Here we report the Debye temperature and shear modulus for 10 crystals that contain vanadium, all calculated with MACE-MPA-0 using MACE.

| crystal | elastic Debye temperature (K) | shear modulus (GPa) |
|---|---|---|
| VNiPt (P4/mmm) | 190 | 21.42 |
| V7Ni (I4/mmm) | 397 | 51.20 |
| Ta3Nb2VN6 (P3) | 414 | 82.07 |
| VCoNiRuSi8 (Cm) | 430 | 46.57 |
| Li4VSbO6 (C2) | 524 | 48.11 |
| V2ZnAl5 (Cmmm) | 545 | 70.47 |
| HfTiV2N4 (P2/m) | 579 | 113.80 |
| Ta2VMoC4 (C2/m) | 623 | 186.53 |
| ScNb2VB4 (Amm2) | 726 | 145.79 |
| NbVBC (R3m) | 762 | 167.21 |

At 762 K, the Debye temperature of NbVBC is the highest in the table. VNiPt sits at the other end with 190 K. The shear modulus and the Debye temperature tend to rise together: a higher shear modulus usually comes with a higher Debye temperature. V7Ni breaks the pattern relative to VCoNiRuSi8. Its shear modulus is higher (51.20 GPa against 46.57 GPa), while its Debye temperature is lower (397 K against 430 K). A further exception involves Ta3Nb2VN6 and Li4VSbO6. Ta3Nb2VN6 has the higher shear modulus (82.07 GPa against 48.11 GPa), but its Debye temperature is lower (414 K against 524 K). For the 3 crystals that contain nickel, the Debye temperature averages 339 K, compared with 596 K for the rest.